**Computed change in volume per atom, distance to the site's neighbours and density of states near the Fermi level of point defects in crystals that contain molybdenum**

Below are change in volume per atom, distance to the site's neighbours and density of states near the Fermi level of 8 point defects in crystals that contain molybdenum. They come from PBEsol calculations run in VASP.

```
crystal    crystal structure                                                             defect  change in volume (%)  mean distance to neighbours (Å)  DOS within 0.4 eV of the Fermi level (states/eV per atom)
WMoN2               P6_3/mmc                                                             25% Sb                 7.601                           2.6617                                                        0.4
TiMoN2                 P-6m2                                                           11.1% Sb                 1.681                           2.2727                                                        0.3
Co4WMo                 F-43m                                                           6.25% Mn                 0.435                           2.2944                                                        1.5
WMo2               CdI2 type                 11.1% Nb, +1.2% biaxial strain in the (0001) plane                 0.200                           2.7514                                                        0.6
Ti3Co7Mo3                R3m                                                           14.3% Fe                 0.169                           2.3422                                                        1.3
MoGe2                   Pnma                                                              25% W                 0.130                           2.6635                                                        0.1
CeMo2Si2C               Cmmm  Lu-doped, +1% biaxial strain in the (110) plane, cell of 24 atoms                −0.313                           2.5862                                                        0.9
MoN                 P6_3/mmc                                                             25% Mn                −3.870                           2.0753                                                        0.5
```

The density of states near the Fermi level and the distance to the site's neighbours show no clear relation in this table. Averaged over the 3 crystals that contain nitrogen, the density of states near the Fermi level is 0.4 states/eV per atom. The remaining crystals give 0.9 states/eV per atom.